# Tabulated ionisation energy and band gap of films that contain aluminium

For 8 films that contain aluminium, the ionisation energy and band gap were calculated with PBEsol+D3 in SIESTA 5.4.2. The results are given in the following table. All crystal structures had been relaxed with PBE before the present calculations were made.

```
crystal          crystal structure    film  ionisation energy (eV)  band gap (eV)
AlSb(110)              zinc blende  11.0 Å                     4.7            0.5
InAlN2(11-20)                  R3m   6.7 Å                     5.3            1.0
Al2InSb3(11-20)               P3m1   4.5 Å                     5.0            1.4
AlGa2SbAs2(010)                 Cm   4.2 Å                     5.1            1.5
AlInAsP(11-20)                 R3m   4.1 Å                     5.5            2.0
AlGaO3(11-20)                  R3c   7.4 Å                     7.1            2.1
Al2O3(001)                    C2/m  22.0 Å                     6.7            2.7
LaAlO3(100)                 I4/mcm  10.8 Å                     6.2            3.7
```

A tendency is apparent: where the ionisation energy is higher, the band gap is usually larger as well. The tendency is not followed by AlGaO3(11-20) and LaAlO3(100). Here AlGaO3(11-20) has the higher ionisation energy, 7.1 eV compared with 6.2 eV, while its band gap of 2.1 eV is smaller than the value of 3.7 eV for LaAlO3(100). Of the crystals in the table, AlGaO3(11-20) has the highest ionisation energy, at 7.1 eV, and AlSb(110) has the lowest, at 4.7 eV. Separating the 3 crystals that contain oxygen from the rest gives mean ionisation energies of 6.7 eV and 5.1 eV, respectively.